The minimum direct gaps of 11 crystals of three elements are listed below. They were computed with FLEUR, using LDA. The crystal structures had been relaxed with r2SCAN before these calculations. The column with the mean atomic mass is not a computed result. It is derived from the formula.

```
crystal                    minimum direct gap (eV)  mean atomic mass (u)
Pb3Te2Se (P-3m1)                              0.57                   159
Ge3Te2Se (P-3m1)                              0.33                    92
Cd4Se3S (P-43m)                               0.38                    90
Al2InSb3 (I-4m2)                              0.55                    89
Sr2I2O (Cmmm)                                 2.45                    89
CsScSe2 (R-3m)                                1.75                    84
CdSnS2 (P-4m2)                                0.80                    74
Cs2TeCl6 (Fm-3m)                              2.75                    67
HfGeO3 (cubic perovskite)                     1.80                    60
BaZrO3 (cubic perovskite)                     3.31                    55
HfTiO4 (P4/mmm)                               1.30                    48
```

The minimum direct gap of BaZrO3 is 3.31 eV, the largest in the table. The minimum direct gap of Ge3Te2Se is 0.33 eV, the smallest. Most crystals with a larger minimum direct gap have a lower mean atomic mass. The rule is not strict. The tendency fails for Sr2I2O and HfTiO4. Of the two, Sr2I2O has the larger minimum direct gap, with 2.45 eV against 1.30 eV. But the mean atomic mass of Sr2I2O is higher: 89 u against 48 u.